Calculated bulk modulus, transverse speed of sound, longitudinal speed of sound and volume per atom of crystals that contain tantalum

Using UPET 0.3.1, PET-OMAD-S calculations were carried out for 8 crystals that contain tantalum. The table holds their calculated bulk modulus, transverse speed of sound, longitudinal speed of sound and volume per atom.

| crystal | structure | bulk modulus (GPa) | transverse speed of sound (km/s) | longitudinal speed of sound (km/s) | volume per atom (Å³) |
|---|---|---|---|---|---|
| TaB | rock salt | 242.03 | 3.590 | 5.9 | 11.9 |
| ZrTaV2N4 | R-3m | 280.16 | 3.394 | 6.8 | 9.8 |
| HfTa2W2C5 | C2/m | 301.33 | 3.235 | 5.9 | 10.9 |
| Ti7TaSi8 | Pmmm | 136.48 | 3.070 | 6.2 | 14.3 |
| TaSi | Cmmm | 188.54 | 2.476 | 5.0 | 15.4 |
| Ta5Sb3As | Cm | 115.91 | 2.309 | 4.0 | 19.9 |
| TaAl3 | P4/mmm | 107.00 | 2.305 | 4.8 | 16.3 |
| Ta5Nb | P2/m | 171.50 | 1.300 | 3.6 | 17.7 |

In general, the volume per atom was smaller where the longitudinal speed of sound was higher. Against this, Ti7TaSi8 had a higher longitudinal speed of sound than HfTa2W2C5 (6.2 km/s and 5.9 km/s), while its volume per atom was larger (14.3 Å³ and 10.9 Å³). The volume per atom was largest for Ta5Sb3As, with 19.9 Å³, and smallest for ZrTaV2N4, with 9.8 Å³.